Below are calculated values of Poisson's ratio and degree of spin polarisation near the Fermi level for 12 crystals of two elements. The calculations used PBE in VASP 6.6.1.

```
crystal             Poisson's ratio  degree of spin polarisation (%)
PrN (rock salt)              0.2547                             94.0
AlCo3 (Cu3Au type)           0.3965                             84.0
FeSe (wurtzite)              0.3775                             71.8
MnSi2 (I4/mmm)               0.2294                             71.5
CoCu (WC type)               0.3284                             66.3
CoPt (P4/mmm)                0.2868                             64.5
PrTl3 (Cu3Au type)           0.2692                             54.3
Fe3Ge (Cu3Au type)           0.3288                             54.2
FeCu3 (P4/mmm)               0.3320                             49.3
NbNi3 (Cu3Au type)           0.4227                             36.5
Fe3Ge (Fm-3m)                0.3502                             19.8
MnCo3 (Pmmm)                 0.2426                              0.4
```

The highest degree of spin polarisation near the Fermi level here is 94.0 %, for PrN. The lowest is 0.4 %, for MnCo3. No clear link between degree of spin polarisation near the Fermi level and Poisson's ratio appears here. The degree of spin polarisation near the Fermi level hardly separates FeSe (71.8 %) from MnSi2 (71.5 %). The Poisson's ratio does, with 0.3775 against 0.2294.